## Calculated band gaps of crystals that contain lithium

The following values of band gaps were calculated for 10 crystals that contain lithium with PBEsol, using Quantum ESPRESSO. The geometries used here had been relaxed with LDA. The mean atomic mass is derived from the formula of each crystal and is not a calculated quantity.

```json
[
  {"crystal": "LiAlO2", "structure": "R-3m", "mean atomic mass (u)": 16.48, "band gap (eV)": 6.718},
  {"crystal": "KLi2BN2", "structure": "I4/mmm", "mean atomic mass (u)": 15.30, "band gap (eV)": 3.501},
  {"crystal": "LiNbO3", "structure": "R3c", "mean atomic mass (u)": 29.57, "band gap (eV)": 3.486},
  {"crystal": "LiNbO3", "structure": "R-3c", "mean atomic mass (u)": 29.57, "band gap (eV)": 2.638},
  {"crystal": "Li2TaVO6", "structure": "R3", "mean atomic mass (u)": 34.18, "band gap (eV)": 2.417},
  {"crystal": "Li4HgRh2Si", "structure": "R3m", "mean atomic mass (u)": 57.78, "band gap (eV)": 0.000},
  {"crystal": "LiCdAu2Pt4", "structure": "Pmmm", "mean atomic mass (u)": 161.70, "band gap (eV)": 0.000},
  {"crystal": "RbBaLi2Se4", "structure": "I4mm", "mean atomic mass (u)": 69.07, "band gap (eV)": 0.000},
  {"crystal": "RbLi2PbSe4", "structure": "I4mm", "mean atomic mass (u)": 77.80, "band gap (eV)": 0.000},
  {"crystal": "LiCdAu2Pd4", "structure": "Pmmm", "mean atomic mass (u)": 117.37, "band gap (eV)": 0.000}
]
```

Crystals that contain oxygen, 4 in number, average a band gap of 3.815 eV. The rest average 0.584 eV. Crystals with a higher mean atomic mass tend to have a smaller band gap. LiAlO2 and KLi2BN2 run against this tendency: LiAlO2 has the higher mean atomic mass (16.48 u against 15.30 u), yet its band gap is larger (6.718 eV against 3.501 eV).